**Distance to the site's neighbours and change in volume per atom in magnesium-doped crystals**

For 8 magnesium-doped crystals, the distance to the site's neighbours and change in volume per atom given below were obtained from GFN1-xTB calculations performed in tblite.

```
crystal,crystal structure,defect,mean distance to neighbours (Å),change in volume (%)
Al2AsP,R3m,"Mg-doped, cell of 28 atoms",2.51,0.68
Al3GaAsP3,Cm,"Mg-doped, −1% biaxial strain in the (001) plane, cell of 32 atoms",2.48,0.35
SiGe,Cm,"Mg-doped, cell of 24 atoms",2.57,1.53
AlInP2,P-4m2,"Mg-doped, cell of 32 atoms",2.52,0.88
Ag,fcc,"Mg-doped, cell of 27 atoms",3.00,0.28
GaAlAs2,R3m,"Mg-doped, cell of 32 atoms",2.50,0.51
AlGa2As3,Cm,"Mg-doped, cell of 24 atoms",2.50,0.59
Al6As5P,Pm,"Mg-doped, cell of 24 atoms",2.49,0.86
```

The change in volume per atom shows no systematic dependence on the distance to the site's neighbours among these crystals.